**Density, Poisson's ratio and Young's modulus of crystals of space group P-6m2**

Below are density, Poisson's ratio and Young's modulus for 14 crystals of space group P-6m2. All values come from MACE-MPA-0 calculations run in MACE.

\begin{tabular}{lrrr}
\hline
crystal & density (g/cm³) & Poisson's ratio & Young's modulus (GPa) \\
\hline
TaVBe2C2 & 8.94 & 0.21 & 521.6 \\
YMn6Si3Ge2Sn & 6.71 & 0.22 & 191.2 \\
TaVBe2Ga2 & 8.46 & 0.24 & 251.2 \\
Lu3YZr4Hf8 & 10.31 & 0.28 & 102.1 \\
MnCo3 & 8.98 & 0.29 & 235.6 \\
Mn4Bi3As & 8.90 & 0.30 & 70.0 \\
In2Ni3Ag & 8.25 & 0.30 & 106.5 \\
Li6CS & 1.48 & 0.31 & 50.4 \\
Ge3Pb & 6.36 & 0.34 & 46.3 \\
NiAgIr6 & 19.07 & 0.35 & 269.7 \\
CaZnO2 & 3.98 & 0.35 & 91.9 \\
AlNi3Bi & 8.74 & 0.35 & 103.7 \\
Mn2CdTe3 & 6.41 & 0.36 & 33.7 \\
LaScIn2O6 & 5.61 & 0.43 & 48.3 \\
\hline
\end{tabular}

Crystals with higher densities mostly have higher Young's moduli as well. Compare Lu3YZr4Hf8 and TaVBe2Ga2. With 10.31 g/cm³, the density of Lu3YZr4Hf8 is higher than the 8.46 g/cm³ of TaVBe2Ga2, yet its Young's modulus, 102.1 GPa, is lower than 251.2 GPa.

A further case is Mn4Bi3As against YMn6Si3Ge2Sn. Although Mn4Bi3As has the higher density (8.90 g/cm³ versus 6.71 g/cm³), its Young's modulus is lower, at 70.0 GPa compared with 191.2 GPa for YMn6Si3Ge2Sn. The density hardly separates TaVBe2C2 (8.94 g/cm³) from MnCo3 (8.98 g/cm³), while the Young's modulus does, with 521.6 GPa against 235.6 GPa. Averaged over the 3 crystals that contain nickel, the density is 12.02 g/cm³. For the remaining crystals it is 6.92 g/cm³. At 19.07 g/cm³, the density of NiAgIr6 is the highest in the table. At 1.48 g/cm³, that of Li6CS is the lowest. Not every crystal here is known to exist outside calculations, and this kind of calculation does not show which ones can be made.